### A table of density, Fermi velocity and lattice parameter a for crystals with the Heusler structure that contain tin

Calculations with PBEsol in Quantum ESPRESSO supply the density, Fermi velocity and lattice parameter a of 8 crystals with the Heusler structure that contain tin, which the following table sets side by side.

```
crystal,density (g/cm³),mean Fermi velocity (×10⁵ m/s),a (Å)
TiNi2Sn,8.6,3.14,6.04
Ni2WSn,12.6,2.76,6.05
ScNi2Sn,7.9,3.77,6.17
FeOs2Sn,15.6,3.13,6.18
LiPt2Sn,13.9,7.87,6.26
ScPd2Sn,9.1,4.94,6.49
ScPt2Sn,13.2,6.46,6.52
YAu2Sn,12.1,10.38,6.92
```

YAu2Sn has the highest Fermi velocity in the table, 10.38 ×10⁵ m/s, while Ni2WSn has the lowest, 2.76 ×10⁵ m/s. Crystals with a higher Fermi velocity mostly have a larger lattice parameter a as well. The trend does not hold for TiNi2Sn and Ni2WSn. The Fermi velocity of TiNi2Sn (3.14 ×10⁵ m/s) exceeds that of Ni2WSn (2.76 ×10⁵ m/s), while the lattice parameter a of TiNi2Sn (6.04 Å) is smaller than the 6.05 Å of Ni2WSn. Swapping one element for its heavier neighbour in the same group raises the Fermi velocity each time: ScNi2Sn 3.77 ×10⁵ m/s, ScPd2Sn 4.94 ×10⁵ m/s, ScPt2Sn 6.46 ×10⁵ m/s.